### Calculated linear thermal expansion coefficient at 300 K and longitudinal speed of sound of crystals of space group Cm

This table gives calculated linear thermal expansion coefficient at 300 K and longitudinal speed of sound for 7 crystals of space group Cm. The method is PBEsol, and the program is VASP.

<table>
<tr><th>crystal</th><th>linear thermal expansion at 300 K (×10⁻⁶/K)</th><th>longitudinal speed of sound (km/s)</th></tr>
<tr><td>Ca2MgCd3Sb4</td><td>14.4</td><td>3.69</td></tr>
<tr><td>Cd4Te3S</td><td>3.6</td><td>3.34</td></tr>
<tr><td>Mg6BiSb3</td><td>17.3</td><td>3.89</td></tr>
<tr><td>Cd4Se3S</td><td>2.9</td><td>3.69</td></tr>
<tr><td>Mg3ZnO4</td><td>4.5</td><td>7.20</td></tr>
<tr><td>Cs3RbPd2C4</td><td>20.3</td><td>3.38</td></tr>
<tr><td>Y2Tl2TeS3</td><td>19.3</td><td>3.51</td></tr>
</table>

Sorting by linear thermal expansion coefficient at 300 K leaves the longitudinal speed of sound without a recognisable pattern. The 3 crystals that contain magnesium have a mean longitudinal speed of sound of 4.93 km/s, the others one of 3.48 km/s. The longitudinal speed of sound ranges from 3.34 km/s for Cd4Te3S to 7.20 km/s for Mg3ZnO4.